In this example, UPET 0.3.1 and PET-OMat-S were used to calculate the maximum shift of a host atom and outward shift of the neighbours for 8 point defects in crystals that contain carbon, and the results are collected in the table below.

| crystal | crystal structure | defect | max. shift of a host atom (Å) | mean outward shift of neighbours (Å) |
|---|---|---|---|---|
| Si8Ge7C | C2 | Si vacancy (site 4 of 4), cell of 31 atoms | 0.5 | 0.35 |
| Al6C3N2 | R-3m | N-on-Al antisite (next to 1 C and 3 N), cell of 33 atoms | 0.5 | 0.25 |
| WMoSi4C6 | P3m1 | C vacancy (site 2 of 6), cell of 47 atoms | 0.6 | 0.22 |
| Si7SnC8 | Pm | Si vacancy (site 1 of 7), cell of 31 atoms | 0.2 | 0.16 |
| Hf4CN3 | Pm-3m | C vacancy, cell of 31 atoms | 0.1 | 0.07 |
| Ta2NbC3 | P-3m1 | C vacancy (next to 6 Ta), cell of 23 atoms | 0.0 | 0.05 |
| Nb2AlC | P6_3/mmc | Nb vacancy, cell of 31 atoms | 0.1 | 0.01 |
| GaMo2C | P6_3/mmc | Mo-on-Ga antisite, cell of 32 atoms | 0.0 | 0.01 |

One trend stands out: when the maximum shift of a host atom is larger, the outward shift of the neighbours is in most cases larger too. Not every pair follows it. Compare the C vacancy in WMoSi4C6 and the Si vacancy in Si8Ge7C: the maximum shift of a host atom of the C vacancy in WMoSi4C6 is 0.6 Å, that of the Si vacancy in Si8Ge7C is 0.5 Å, but for the outward shift of the neighbours we find 0.22 Å for the C vacancy in WMoSi4C6 and 0.35 Å for the Si vacancy in Si8Ge7C, so the outward shift of the neighbours of the C vacancy in WMoSi4C6 is smaller. On average, the outward shift of the neighbours is 0.24 Å for the 3 crystals that contain silicon and 0.08 Å for the remaining ones.